# Computed outward shift of the neighbours and gap between filled and empty levels for a set of point defects in crystals that contain zirconium

For 13 point defects in crystals that contain zirconium, we report the outward shift of the neighbours and gap between filled and empty levels as obtained from calculations with PBEsol, run in the unnamed plane-wave code.

| crystal | crystal structure | defect | mean outward shift of neighbours (Å) | gap between filled and empty levels (eV) |
|---|---|---|---|---|
| Zr3GeO8 | I-42m | Zr-on-Ge antisite, cell of 48 atoms | 0.2 | 4.101 |
| Zr2HfTiO8 | I-42m | Hf-on-Zr antisite, cell of 24 atoms | 0.0 | 3.457 |
| SrZrTeO6 | P312 | O vacancy, cell of 26 atoms | 0.1 | 2.123 |
| ZrO2 | Pca2_1 | O vacancy (4-fold site), cell of 23 atoms | 0.0 | 1.053 |
| ZrHf2SeS5 | – | Hf-on-Zr antisite, sheet, cell of 36 atoms | 0.0 | 0.931 |
| ZrSi3Ge2N8 | Pm | N vacancy (site 1 of 8), cell of 41 atoms | -0.1 | 0.146 |
| ZrHfO4 | P-42_1m | Hf vacancy, cell of 23 atoms | 0.3 | 0.098 |
| NaLaZr2O6 | Imm2 | La-on-Na antisite, cell of 40 atoms | -0.1 | 0.000 |
| Ba2ZrSnO6 | P4/mmm | Ba vacancy, cell of 29 atoms | 0.1 | 0.000 |
| ZrAg3Bi3S8 | R-3m | Ag-on-Bi antisite, cell of 30 atoms | -0.1 | 0.000 |
| ZrTlCuN2 | P-4m2 | Cu vacancy, cell of 39 atoms | 0.1 | 0.000 |
| ScZrAgS4 | Imma | Zr vacancy, cell of 27 atoms | 0.0 | 0.000 |
| Ba3ZrSn2O9 | P-3m1 | Sn vacancy, cell of 44 atoms | 0.1 | 0.000 |

The outward shifts of the neighbours do not follow the gaps between filled and empty levels in any clear way across this set.